Crystals that contain barium: Debye temperature, Young's modulus and elastic constant C12

This table collects calculated Debye temperature, Young's modulus and elastic constant C12 for 8 crystals that contain barium. The calculations were carried out in SevenNet 0.13.0 with SevenNet-0+D3(BJ). The column for mean atomic mass follows from the formula alone and did not need any calculation.

| crystal | structure | elastic Debye temperature (K) | Young's modulus (GPa) | mean atomic mass (u) | C12 (GPa) |
|---|---|---|---|---|---|
| BaLiH3 | cubic perovskite | 402 | 76.5 | 29 | 25.27 |
| Rb2BaMgP2O8 | P-3m1 | 388 | 90.7 | 37 | 73.32 |
| BaMgAg2P2O8 | P-3m1 | 361 | 90.2 | 41 | 81.54 |
| BaSrZr2O6 | Fm-3m | 540 | 228.4 | 50 | 83.91 |
| Ba2TaAlO6 | P4/mmm | 519 | 249.6 | 58 | 100.03 |
| Ba2AgSbO6 | I4/m | 309 | 93.1 | 60 | 72.47 |
| Ba2TiPbO6 | Fm-3m | 435 | 184.1 | 63 | 70.68 |
| BaHfS3 | cubic perovskite | 285 | 89.8 | 82 | 38.03 |

The data suggest that the Young's modulus tends to increase with the elastic constant C12, even if not every crystal follows this. One exception concerns BaMgAg2P2O8 and Ba2TiPbO6. The elastic constant C12 is higher for BaMgAg2P2O8 (81.54 GPa) than for Ba2TiPbO6 (70.68 GPa), while the Young's modulus of BaMgAg2P2O8, at 90.2 GPa, is lower than that of Ba2TiPbO6, at 184.1 GPa.